Using PBEsol in GPAW 26.7.0, we computed the mean nearest-neighbour distance and density of states near the Fermi level of 8 films that contain carbon. The table summarizes what came out.

```
crystal            crystal structure                     film  mean nearest-neighbour distance (Å)  DOS within 0.2 eV of the Fermi level (states/eV per atom)
TaVC2(10-10)                    R-3m                    5.3 Å                               1.9643                                                        0.5
Hf3Nb2C5(001)                      –  12 Å, Nb at the surface                               2.1771                                                        0.2
Hf3Ta2W5C5(11-20)                  –   8 Å, Ta at the surface                               2.1001                                                        0.6
TiTaNbC3(010)                   Imm2                    4.4 Å                               2.1233                                                        0.4
YB2C2(101)                    P4/mbm                    7.3 Å                               1.6933                                                        0.3
V2C(10-10)                 CdI2 type                    7.5 Å                               1.9805                                                        1.1
Nb2C(100)                       Pnma                   16.3 Å                               2.1431                                                        0.5
ZrVC2(001)                         –    9 Å, V at the surface                               2.0624                                                        0.3
```

There is no clear connection here between density of states near the Fermi level and mean nearest-neighbour distance. The largest mean nearest-neighbour distance in the table belongs to Hf3Nb2C5(001), and the smallest mean nearest-neighbour distance belongs to YB2C2(101).